# Computed band gaps: crystals that contain tantalum

The band gaps shown here for 19 crystals that contain tantalum are calculated values. VASP 6.6.1 was used, with HSE06 as the method. All structures had been relaxed beforehand, with PBEsol. The mean atomic mass column is obtained from the formula alone, not from the calculations.

<table>
<tr><th>crystal</th><th>band gap (eV)</th><th>mean atomic mass (u)</th></tr>
<tr><td>TaZn2N3 (C2/m)</td><td>2.03</td><td>58.96</td></tr>
<tr><td>Y3TaO7 (C222_1)</td><td>5.07</td><td>50.88</td></tr>
<tr><td>Na2TaNbO6 (R3)</td><td>4.04</td><td>41.58</td></tr>
<tr><td>TaNbAg2O6 (R3)</td><td>3.20</td><td>58.56</td></tr>
<tr><td>Ta3NbRu4Sb4 (P-43m)</td><td>1.19</td><td>127.26</td></tr>
<tr><td>Ba2LuTaO6 (Fm-3m)</td><td>5.00</td><td>72.66</td></tr>
<tr><td>Sc2TaNbO8 (P2)</td><td>5.33</td><td>40.98</td></tr>
<tr><td>TaCu3As2I2 (Imm2)</td><td>0.00</td><td>96.90</td></tr>
<tr><td>BaTaO3 (cubic perovskite)</td><td>0.00</td><td>73.26</td></tr>
<tr><td>TaVO5 (P2_1/m)</td><td>2.98</td><td>44.56</td></tr>
<tr><td>YScTa2O8 (P2)</td><td>5.80</td><td>51.98</td></tr>
<tr><td>TaCrSe4 (Cmmm)</td><td>0.00</td><td>91.47</td></tr>
<tr><td>Ta2O5 (C2/c)</td><td>4.61</td><td>63.13</td></tr>
<tr><td>BaSrScTaO6 (F-43m)</td><td>4.68</td><td>54.69</td></tr>
<tr><td>Ta4Te5Se (Pm)</td><td>0.00</td><td>144.08</td></tr>
<tr><td>LiTa2CuO6 (R32)</td><td>2.21</td><td>52.84</td></tr>
<tr><td>TaVO5 (P-1)</td><td>3.09</td><td>44.56</td></tr>
<tr><td>TaI4 (P4/mcc)</td><td>0.00</td><td>137.71</td></tr>
<tr><td>TaRuSb (half-Heusler)</td><td>1.32</td><td>134.59</td></tr>
</table>

Crystals with a higher mean atomic mass tend to have a smaller band gap. Ba2LuTaO6 and TaVO5 (P2_1/m) go against this. Although the mean atomic mass of Ba2LuTaO6 (72.66 u) is higher than that of TaVO5 (P2_1/m) (44.56 u), a larger band gap is obtained for Ba2LuTaO6: 5.00 eV against 2.98 eV. Averaged over the 12 crystals that contain oxygen, the band gap is 3.83 eV. For the remaining crystals, the average is 0.65 eV. The mean atomic mass of YScTa2O8, 51.98 u, is close to that of LiTa2CuO6, 52.84 u. The band gap, however, is 5.80 eV for YScTa2O8 and 2.21 eV for LiTa2CuO6.